**Overview of the mean nearest-neighbour distance, maximum zone-centre phonon frequency without LO shift and density of crystals that contain cadmium**

I computed the mean nearest-neighbour distance, maximum zone-centre phonon frequency without LO shift and density of 9 crystals that contain cadmium at the MACE-MPA-0 level with MACE, and the table below summarizes the values.

```
crystal             mean nearest-neighbour distance (Å)  max. phonon at Γ, no LO shift (cm⁻¹)  density (g/cm³)
La2CdSiO6 (P4/mmm)                               2.0642                                   998              6.7
Na2CdGeO4 (Pmm2)                                 2.1267                                   551              5.1
Ti4AlCdC2 (P-6m2)                                2.3206                                   534              5.1
Mg4CdS5 (R3m)                                    2.4790                                   393              2.6
Mg2ZnCdS4 (P4mm)                                 2.5762                                   301              4.0
ZnCdTeSe (P3m1)                                  2.5962                                   182              5.3
CaZn5CdPt5 (P3m1)                                2.6721                                   257             11.2
Cd4Te3Se (P3m1)                                  2.8110                                   170              5.4
Cd2Bi (P6_3/mmc)                                 3.1455                                   100              8.9
```

In this set, the maximum zone-centre phonon frequency without LO shift is highest for La2CdSiO6 and lowest for Cd2Bi. As a rule, though with some exceptions, I find a lower maximum zone-centre phonon frequency without LO shift for crystals whose mean nearest-neighbour distance is larger. This does not hold for CaZn5CdPt5 and ZnCdTeSe. Although the mean nearest-neighbour distance of CaZn5CdPt5 is larger (2.6721 Å compared with 2.5962 Å), its maximum zone-centre phonon frequency without LO shift of 257 cm⁻¹ is higher than the 182 cm⁻¹ of ZnCdTeSe.